### Crystals that contain oxygen: net spin moment per atom, density of states near the Fermi level and degree of spin polarisation near the Fermi level

The entries in the table are the net spin moment per atom, density of states near the Fermi level and degree of spin polarisation near the Fermi level of 8 crystals that contain oxygen, computed with RPBE in VASP. The mean atomic mass is simply obtained from the formula, whereas the other values come from the calculations.

| crystal | net moment per atom (μB) | mean atomic mass (u) | DOS within 0.2 eV of the Fermi level (states/eV per atom) | degree of spin polarisation (%) |
|---|---|---|---|---|
| VO2 (P4_2/mnm) | 0.33 | 27.6 | 0.534 | 99.47 |
| HfRuSn2O6 (P4/mmm) | 0.17 | 61.3 | 0.347 | 33.83 |
| VO2 (rutile) | 0.33 | 27.6 | 0.536 | 99.47 |
| Ti2FeRuO6 (R3) | 0.40 | 34.9 | 0.379 | 98.56 |
| CdCu2O3 (P3m1) | 0.26 | 47.9 | 0.788 | 42.92 |
| FeRuBi2O6 (R3) | 0.40 | 67.1 | 0.752 | 30.87 |
| SrFeCO2 (P4/mmm) | 0.35 | 37.5 | 0.341 | 1.64 |
| VWO4 (Cmmm) | 0.37 | 49.8 | 0.400 | 74.97 |

On the whole, the mean atomic mass is lower where the degree of spin polarisation near the Fermi level is higher. HfRuSn2O6 and SrFeCO2 go against this trend. HfRuSn2O6 has the higher degree of spin polarisation near the Fermi level of the two (33.83 % against 1.64 %), yet its mean atomic mass, 61.3 u, is higher than that of SrFeCO2, 37.5 u. Taking the 3 crystals that contain vanadium as one group and the rest as another, the mean degree of spin polarisation near the Fermi level comes to 91.30 % and 41.56 %.